We report the change in volume per atom, distance to the site's neighbours and density of states near the Fermi level of 14 point defects in crystals that contain tantalum. The values were obtained from PBEsol calculations in Quantum ESPRESSO 7.5.

| crystal | crystal structure | defect | change in volume (%) | mean distance to neighbours (Å) | DOS within 0.4 eV of the Fermi level (states/eV per atom) |
|---|---|---|---|---|---|
| TaNb3C4 | C2/m | 25% H | -2.05 | 2.243 | 0.3 |
| TaW | Cmmm | 12.5% Fe | -1.83 | 2.741 | 0.6 |
| Zr3Ta3Al2C4 | P-3m1 | 8.33% N | -0.45 | 2.234 | 0.3 |
| TaNb3As2P2 | Pmm2 | 25% S | -0.34 | 2.527 | 0.3 |
| ZrTiTaN3 | P3m1 | W-doped, cell of 24 atoms | -0.26 | 2.192 | 0.4 |
| TaNbAl6 | P4/mmm | Ti-doped, cell of 32 atoms | -0.03 | 2.801 | 0.2 |
| TaNb2CN2 | Imm2 | 25% Hf, +1.5% biaxial strain in the (001) plane | 0.30 | 2.229 | 0.4 |
| TaVC2 | R-3m | 14.3% W | 1.13 | 2.145 | 0.4 |
| TiTaW2 | P-3m1 | 16.7% Hf | 1.22 | 2.987 | 1.0 |
| TaMo3N4 | P-6m2 | 25% C | 1.40 | 2.188 | 0.3 |
| TaNb3N4 | P-6m2 | F-doped, cell of 32 atoms | 1.40 | 2.299 | 0.3 |
| Ti2Ta2NbC5 | R3m | 20% B | 1.75 | 2.254 | 0.3 |
| TaNbC | Cm | 11.1% P | 3.32 | 2.351 | 0.4 |
| TaNbCN | P-6 | 16.7% P | 3.57 | 2.367 | 0.3 |

We find no clear link between the density of states near the Fermi level and the change in volume per atom in this set. Across the table, the change in volume per atom spans from -2.05 % for TaNb3C4 with 25% H up to 3.57 % for TaNbCN with 16.7% P.